### Minimum direct gap and effective electron mass across crystals of space group R-3m

What follows is a table of 13 crystals of space group R-3m. The minimum direct gap and effective electron mass in it were calculated at the PW91 level with FLEUR MaX-R8.1. The crystal structures were relaxed beforehand with PBEsol, not with the method used for these values. Unlike the other columns, the mean atomic mass is simply worked out from the formula.

```
crystal  minimum direct gap (eV)  electron mass (mₑ)  mean atomic mass (u)
CdPbSe2                    0.748                0.19                119.39
K4HgP2                     1.143                0.30                 59.85
NaBiSe2                    1.290                0.17                 97.48
NaInSe2                    1.291                0.34                 73.94
Sc4InN5                    1.418                0.38                 36.47
AgHF2                      1.585                0.56                 36.72
NaBiS2                     1.635                0.25                 74.02
NaScSe2                    1.919                0.65                 56.47
YGaN2                      1.959                0.42                 46.66
ScInN2                     2.618                0.72                 46.95
NaYSe2                     2.748                0.50                 67.46
SrPbF4                     5.037                0.61                 61.80
BaSrF4                     6.979                0.50                 50.16
```

Of all the entries, CdPbSe2 has the smallest minimum direct gap (0.748 eV), while BaSrF4 has the largest (6.979 eV). There is a general tendency for the minimum direct gap to be larger when the effective electron mass is larger, but it is a tendency, not a strict rule. Compare NaScSe2 with BaSrF4. Although NaScSe2 has the larger effective electron mass, 0.65 mₑ against 0.50 mₑ, its minimum direct gap of 1.919 eV is smaller than that of BaSrF4, 6.979 eV. A further case is AgHF2 against YGaN2. With 0.56 mₑ against 0.42 mₑ, AgHF2 has the larger effective electron mass, but its minimum direct gap is smaller: 1.585 eV against 1.959 eV. If you take the 3 entries that contain fluorine, their minimum direct gap averages 4.534 eV. For the others the average is 1.677 eV.